We calculated formation energy and lattice parameter a for 9 crystals of space group Fd-3m that contain arsenic. The method was PBE. The program was VASP. The results are listed below.

```json
[
  {"crystal": "Pb2As2O7", "formation energy (eV/atom)": -1.00, "a (Å)": 10.45},
  {"crystal": "Ge3As4", "formation energy (eV/atom)": 0.24, "a (Å)": 10.90},
  {"crystal": "Co5SbAs", "formation energy (eV/atom)": 0.11, "a (Å)": 11.43},
  {"crystal": "Ni5BiAs", "formation energy (eV/atom)": 0.05, "a (Å)": 11.59},
  {"crystal": "Sn3As4", "formation energy (eV/atom)": 0.13, "a (Å)": 11.63},
  {"crystal": "Co3Pd2BiAs", "formation energy (eV/atom)": 0.11, "a (Å)": 11.98},
  {"crystal": "Fe3Pd2BiAs", "formation energy (eV/atom)": 0.14, "a (Å)": 12.21},
  {"crystal": "Na8MnAs4", "formation energy (eV/atom)": -0.39, "a (Å)": 13.75},
  {"crystal": "Na8CrAs4", "formation energy (eV/atom)": -0.39, "a (Å)": 13.77}
]
```

No clear trend links formation energy and lattice parameter a in these data.